Mean nearest-neighbour distances of crystals of three elements

Using PBE as implemented in CP2K, we computed the mean nearest-neighbour distances of 11 crystals of three elements, and the table shows them side by side. The mean atomic mass is not a calculated result. It follows directly from the chemical formula.

<table>
<tr><th>crystal</th><th>structure</th><th>mean nearest-neighbour distance (Å)</th><th>mean atomic mass (u)</th></tr>
<tr><td>Si4Ge7Pb3</td><td>Cm</td><td>2.4984</td><td>89</td></tr>
<tr><td>CaSc2Ge2</td><td>P4mm</td><td>2.7177</td><td>55</td></tr>
<tr><td>TaNb2Bi3</td><td>Cm</td><td>2.8986</td><td>166</td></tr>
<tr><td>Al2PN</td><td>P3m1</td><td>2.0380</td><td>25</td></tr>
<tr><td>AlBiO3</td><td>R32</td><td>2.0430</td><td>57</td></tr>
<tr><td>ScAl3C3</td><td>P6_3/mmc</td><td>2.0655</td><td>23</td></tr>
<tr><td>ScAlBi2</td><td>R-3m</td><td>3.0034</td><td>122</td></tr>
<tr><td>TiAlIr</td><td>P3m1</td><td>2.6761</td><td>89</td></tr>
<tr><td>LiGaS2</td><td>R3m</td><td>2.4365</td><td>35</td></tr>
<tr><td>Ga2AsN</td><td>R3m</td><td>2.1257</td><td>57</td></tr>
<tr><td>NiCu8Pt3</td><td>I-4m2</td><td>2.6254</td><td>96</td></tr>
</table>

Where the mean nearest-neighbour distance is larger, the mean atomic mass is usually higher too. One pair that goes against it is CaSc2Ge2 and Si4Ge7Pb3. Although CaSc2Ge2 has the larger mean nearest-neighbour distance, 2.7177 Å compared with 2.4984 Å, its mean atomic mass of 55 u is lower than the 89 u of Si4Ge7Pb3. Al2PN has the smallest mean nearest-neighbour distance in the set, 2.0380 Å, while that of ScAlBi2 is the largest, at 3.0034 Å.